# Effective hole mass and band gap: values for crystals that contain nitrogen

Calculations with LDA in SIESTA supplied the effective hole mass and band gap shown below for 13 crystals that contain nitrogen. The geometries were taken from an earlier relaxation with PBE.

| crystal | hole mass (mₑ) | band gap (eV) |
|---|---|---|
| Sc10GaInN12 (C2/m) | 0.385 | 0.335 |
| YSc2Al2N5 (Immm) | 0.396 | 0.420 |
| ScIn5N6 (Cm) | 0.266 | 0.444 |
| AlGaIn2N4 (Pm) | 0.287 | 0.656 |
| AlIn2BN4 (Pm) | 0.426 | 0.891 |
| Sc2AlGaN4 (Cm) | 0.421 | 0.897 |
| ScInN2 (C2/m) | 0.523 | 1.077 |
| YScAl4N6 (Cm) | 0.474 | 1.240 |
| YAl4N5 (Immm) | 0.442 | 1.399 |
| AlGa4InN6 (Cm) | 0.444 | 1.645 |
| Al2GaBN4 (Cm) | 0.621 | 3.254 |
| GaAl3N4 (P3m1) | 0.712 | 3.353 |
| Si3N4 (P31c) | 1.357 | 4.436 |

On the whole, the effective hole mass is larger where the band gap is larger. The tendency does not hold for ScIn5N6 and Sc10GaInN12. With a band gap of 0.444 eV, ScIn5N6 exceeds Sc10GaInN12 (0.335 eV), while its effective hole mass of 0.266 mₑ is smaller than the 0.385 mₑ of Sc10GaInN12. AlGaIn2N4 and YSc2Al2N5 also depart from the tendency: AlGaIn2N4 has the larger band gap (0.656 eV against 0.420 eV), yet its effective hole mass of 0.287 mₑ is smaller than the 0.396 mₑ of YSc2Al2N5. Averaged over the 6 crystals that contain indium, the effective hole mass is 0.389 mₑ. The remaining crystals average 0.632 mₑ.